Crystals that contain antimony: effective hole mass and band gap

This brief covers 12 crystals that contain antimony. Their effective hole mass and band gap were calculated with LAK, run in VASP. Before the calculations, the structures were relaxed using PBEsol. Unlike the other columns, the mean atomic mass comes from the formula alone.

| crystal | hole mass (mₑ) | mean atomic mass (u) | band gap (eV) |
|---|---|---|---|
| Au6SbAsS6 (R3) | 0.695 | 112.20 | 1.52 |
| AlGa2Sb2As (Imm2) | 0.140 | 80.81 | 0.88 |
| Cs3Sb2Cl9 (P321) | 0.828 | 68.66 | 2.62 |
| Y2Ni2BiSb (R3m) | 0.223 | 104.32 | 0.48 |
| Al3In2SbAs4 (R3m) | 0.242 | 73.20 | 1.19 |
| Al3Sb2P (I-4m2) | 0.251 | 59.24 | 1.44 |
| Al6SbAsP4 (Pm) | 0.334 | 40.21 | 1.21 |
| AlGa4Sb5 (I-4) | 0.115 | 91.47 | 1.03 |
| Al6BiSbAs4 (C222) | 0.234 | 66.03 | 1.48 |
| Li6Sb2Se3S3 (P1) | 0.993 | 44.16 | 2.38 |
| Al4SbAs2P (Pm) | 0.369 | 51.31 | 1.35 |
| AlGa2SbAs2 (Imm2) | 0.173 | 73.01 | 1.21 |

The effective hole mass and the band gap broadly move together: crystals with a larger effective hole mass generally have a larger band gap. Al6SbAsP4 and Al6BiSbAs4 run against this: Al6SbAsP4 has the larger effective hole mass (0.334 mₑ against 0.234 mₑ), yet its band gap is smaller, 1.21 eV against 1.48 eV.

These results say nothing about whether every crystal listed can be made, and some of them exist only on paper.